For 9 crystals of space group Fm-3m that contain fluorine, the table gives the minimum optical phonon frequency and shear modulus. These are calculated values, obtained with PBE in Quantum ESPRESSO 7.5.

| crystal | min. optical phonon at Γ (cm⁻¹) | shear modulus (GPa) |
|---|---|---|
| TiNiF6 | -33.5 | 39.12 |
| RbKZn2F6 | 74.5 | 33.44 |
| RbKCd2F6 | -80.2 | 21.72 |
| Na2NiF6 | -99.8 | 12.98 |
| K2SiF6 | 28.3 | 9.24 |
| Ag2SiF6 | -92.7 | 6.77 |
| Cs2SiF6 | 56.8 | 6.05 |
| Cs2GeF6 | 50.9 | 5.68 |
| Cs2PbF6 | -34.7 | 4.15 |

In this table, the minimum optical phonon frequency and the shear modulus show no clear relation to each other. A negative phonon frequency in a table like this one is the usual way of writing an imaginary frequency. Such a frequency indicates that the structure is unstable in the form in which it was computed.